### Table of surface energy and mean nearest-neighbour distance for films with (001) faces

SevenNet 0.13.0 was used with SevenNet-l3i5 to calculate surface energy and mean nearest-neighbour distance. The calculations cover 8 films with (001) faces. The table below gives the results.

| crystal | crystal structure | film | surface energy (J/m²) | mean nearest-neighbour distance (Å) |
|---|---|---|---|---|
| InCuAu(001) | Cmcm | 6.8 Å | 0.8 | 2.7692 |
| AuSn4(001) | Ccce | 10.0 Å | 0.3 | 2.8227 |
| BaO(001) | rock salt | 8.2 Å | 0.3 | 2.7167 |
| TaGaO4(001) | P2/c | 9.9 Å | 1.3 | 1.9129 |
| NbC(001) | rock salt | 11.1 Å | 1.6 | 2.1789 |
| MgO(001) | Pm-3n | 6.6 Å | 2.1 | 1.9273 |
| Sr2NF(001) | Fd-3m | 5.3 Å | 0.4 | 2.5227 |
| HfCdO3(001) | C2/m | 7.1 Å | 0.8 | 2.0507 |

The mean nearest-neighbour distance is almost equal for TaGaO4(001) (1.9129 Å) and MgO(001) (1.9273 Å). The surface energy, however, is 1.3 J/m² for the first and 2.1 J/m² for the second. The mean nearest-neighbour distance and the surface energy mostly move in opposite directions. Where the mean nearest-neighbour distance is larger, the surface energy is usually lower. The tendency does not hold for every pair. For InCuAu(001), the mean nearest-neighbour distance is larger than for Sr2NF(001) (2.7692 Å and 2.5227 Å), but the surface energy is higher (0.8 J/m² and 0.4 J/m²).